Crystals that contain titanium: band gap, shear modulus, bulk modulus and elastic constant C11

Below you'll find the band gap, shear modulus, bulk modulus and elastic constant C11 of 12 crystals that contain titanium. Everything was calculated in the unnamed plane-wave code at the r2SCAN+rVV10 level.

```
crystal           structure  band gap (eV)  shear modulus (GPa)  bulk modulus (GPa)  C11 (GPa)
TiC               rock salt            0.0               196.34               267.1        539
TiAl                 P4/mmm            0.0                79.80               122.8        217
TiCo              CsCl type            0.0                91.23               164.8        284
TiSiS4                P-4m2            1.0                17.57                30.9        129
PbTiO3     cubic perovskite            1.9               106.00               198.0        332
Ba2TiPbO6             Fm-3m            2.0                92.61               155.8        280
BaTiO3     cubic perovskite            2.2               122.40               186.1        327
SrTiO3     cubic perovskite            2.3               125.16               194.0        364
ZrTiSn2O6               R3m            2.3                45.19               126.6        244
CaTiO3     cubic perovskite            2.3               118.73               198.8        383
HfTiPb2O6              P4mm            2.8                57.25               133.9        278
MgTiO3                  R3c            3.9                92.54               181.6        340
```

Roughly speaking, crystals with a higher bulk modulus tend to have a higher elastic constant C11 too. It doesn't hold for PbTiO3 compared with SrTiO3. Its bulk modulus is higher (198.0 GPa against 194.0 GPa), yet its elastic constant C11, at 332 GPa, is lower than that of SrTiO3, at 364 GPa. Here's a series where only one element changes down the group: CaTiO3 198.8 GPa, SrTiO3 194.0 GPa, BaTiO3 186.1 GPa. Bulk modulus goes down at each step. Calculations like these don't tell us whether all of these crystals can actually be made. Some of them exist only on paper.